Crystals that contain titanium compared by mean nearest-neighbour distance, formation energy and density

The table lists the mean nearest-neighbour distance, formation energy and density of 12 crystals that contain titanium, all calculated with r2SCAN in VASP 6.6.1.

| crystal | mean nearest-neighbour distance (Å) | formation energy (eV/atom) | density (g/cm³) |
|---|---|---|---|
| TiGe (NiAs type) | 2.6213 | -0.49 | 5.58 |
| Ti3WO8 (Cm) | 1.9265 | -2.96 | 5.51 |
| ZrTiO4 (C2/m) | 1.9540 | -3.52 | 4.32 |
| NaTi2BiO6 (Fm-3m) | 2.0927 | -2.60 | 6.09 |
| Ti4Al3Ga (Cmmm) | 2.8015 | -0.48 | 4.47 |
| TiO2 (rutile) | 1.9518 | -3.36 | 4.23 |
| HfTi2TaO8 (Imm2) | 1.9824 | -3.39 | 7.09 |
| TiTaW2Si4 (Pmm2) | 2.5577 | -0.18 | 9.74 |
| TiMo2SnS8 (C2/m) | 2.4310 | -0.78 | 4.14 |
| Hf3Ti3C4 (P3m1) | 2.1660 | -0.85 | 8.77 |
| Ti2Cu3Ag (P3m1) | 2.6555 | 0.15 | 7.60 |
| TiWN2 (Pmm2) | 2.1490 | -1.20 | 10.91 |

Crystals with a higher formation energy tend to have a larger mean nearest-neighbour distance as well, though not in every case. Compare Ti3WO8 and ZrTiO4. The formation energy of Ti3WO8 is higher (-2.96 eV/atom against -3.52 eV/atom), but its mean nearest-neighbour distance is smaller (1.9265 Å against 1.9540 Å). Looking at mean nearest-neighbour distance, the range runs from 1.9265 Å for Ti3WO8 up to 2.8015 Å for Ti4Al3Ga.